**Computed mean nearest-neighbour distance and density for crystals of space group P-3m1**

This table gives calculated values, not measured ones: the mean nearest-neighbour distance and density of 12 crystals of space group P-3m1, obtained with PET-MAD-S 1.6 in UPET 0.3.1. The calculations do not produce the mean atomic mass. It comes directly from the chemical formula.

| crystal | mean nearest-neighbour distance (Å) | mean atomic mass (u) | density (g/cm³) |
|---|---|---|---|
| CsMo2BiO8 | 1.9266 | 55.15 | 4.19 |
| As2O3 | 2.0674 | 39.57 | 5.68 |
| Ga2InN3 | 2.1595 | 49.38 | 7.85 |
| Ti3V3Al2C4 | 2.1703 | 33.20 | 4.70 |
| ScTaInC | 2.4308 | 88.18 | 8.71 |
| Ca2SF2 | 2.4417 | 30.04 | 2.88 |
| Al2CuPd | 2.5070 | 55.98 | 5.85 |
| In3Pt2 | 2.7257 | 146.92 | 12.13 |
| Sc3CuRu2 | 2.7612 | 66.76 | 6.77 |
| MgPb2S3 | 2.8457 | 89.15 | 6.28 |
| CaPb2Sb2 | 3.1961 | 139.60 | 6.82 |
| Sn2PbTe3 | 3.2097 | 137.90 | 6.84 |

CsMo2BiO8 marks the lower end of the mean nearest-neighbour distance values with 1.9266 Å, and Sn2PbTe3 the upper end with 3.2097 Å. Crystals with a larger mean nearest-neighbour distance mostly have a higher mean atomic mass as well. Ca2SF2 departs from this tendency: its mean nearest-neighbour distance is larger than that of CsMo2BiO8 (2.4417 Å against 1.9266 Å), yet its mean atomic mass is lower (30.04 u against 55.15 u). The mean nearest-neighbour distance hardly separates In3Pt2 (2.7257 Å) from Sc3CuRu2 (2.7612 Å), while the mean atomic mass does: 146.92 u against 66.76 u.